Screening results: change in volume per atom and distance to the site's neighbours for gold-doped crystals that contain selenium

For this screening we calculated the change in volume per atom and distance to the site's neighbours of 7 gold-doped crystals that contain selenium using PBE as implemented in GPAW 26.7.0, and the results are collected in the table.

| crystal | crystal structure | defect | change in volume (%) | mean distance to neighbours (Å) |
|---|---|---|---|---|
| Zn2HgSeS2 | P3m1 | Au-doped, cell of 36 atoms | −1.491 | 2.5702 |
| KPt2Se3 | R-3m | Au-doped, cell of 24 atoms | 0.541 | 2.6653 |
| ZnBeSe2 | I-42d | Au-doped, cell of 32 atoms | 0.725 | 2.5913 |
| ZnSe | zinc blende | Au-doped, cell of 32 atoms | 0.742 | 2.5894 |
| ZnCd3Se4 | P-43m | Au-doped, cell of 32 atoms | 0.759 | 2.6157 |
| Zn5SeS4 | R3m | Au-doped, cell of 30 atoms | 0.867 | 2.5086 |
| SnSe | rock salt | Au-doped, cell of 32 atoms | 1.423 | 3.0795 |

The change in volume per atom spans from −1.491 % for Au-doped Zn2HgSeS2 up to 1.423 % for Au-doped SnSe. The change in volume per atom does not follow the distance to the site's neighbours in any obvious way here. Take Au-doped Zn2HgSeS2 and Au-doped ZnBeSe2. Their distance to the site's neighbours is almost the same, 2.5702 Å and 2.5913 Å, but the change in volume per atom comes out clearly different, −1.491 % and 0.725 %.